# Maximum zone-centre phonon frequency without LO shift, formation energy and volume per atom of crystals that contain sodium

For 7 crystals that contain sodium, the maximum zone-centre phonon frequency without LO shift, formation energy and volume per atom given below were calculated with PET-MAD-S 1.6 using UPET.

```
crystal,structure,"max. phonon at Γ, no LO shift (cm⁻¹)",formation energy (eV/atom),volume per atom (Å³)
Na4Hg2SbAs,Amm2,198,-0.320,25.83
Na4Br3Cl,Pm-3m,174,-1.946,25.29
Na3Li3Sb2,P3m1,314,-0.610,24.55
NaYCdN2,P-4m2,417,-0.427,20.08
Na2TlWF6,Fm-3m,467,-2.071,19.61
CsNaGeH6,F-43m,1721,0.049,16.15
Na2TlBC2,P-6m2,784,1.068,15.13
```

Of the crystals listed, Na4Hg2SbAs has the largest volume per atom (25.83 Å³) and Na2TlBC2 the smallest volume per atom (15.13 Å³). A higher maximum zone-centre phonon frequency without LO shift tends to go with a smaller volume per atom. Although the maximum zone-centre phonon frequency without LO shift of Na4Hg2SbAs is higher than that of Na4Br3Cl (198 cm⁻¹ against 174 cm⁻¹), its volume per atom is larger (25.83 Å³ against 25.29 Å³).